**Table of degree of spin polarisation near the Fermi level, volume per atom and formation energy for crystals that contain vanadium**

The table lists the degree of spin polarisation near the Fermi level, volume per atom and formation energy of 7 crystals that contain vanadium, calculated with LDA in SIESTA 5.4.2.

```
crystal	structure	degree of spin polarisation (%)	volume per atom (Å³)	formation energy (eV/atom)
VPt2Se6	C2/m	73	19.67	-0.42
VSbTe4	P-6m2	28	26.27	-0.06
VPbO2	R-3m	90	13.93	-1.91
VPt2Te6	C2/m	55	24.56	-0.26
VPt2S6	C2/m	77	16.73	-0.79
VMnZn6	P4/mmm	4	12.52	-0.05
VPO4	Cmmm	80	8.43	-2.53
```

- Where the degree of spin polarisation near the Fermi level is higher, the formation energy is mostly lower.
- VPbO2 and VPO4 run against the tendency. VPbO2 has the higher degree of spin polarisation near the Fermi level, 90 % against 80 %, yet the higher formation energy, −1.91 eV/atom against −2.53 eV/atom.
- Down the group, the degree of spin polarisation near the Fermi level decreases step by step: VPt2S6 77 %, VPt2Se6 73 %, VPt2Te6 55 %.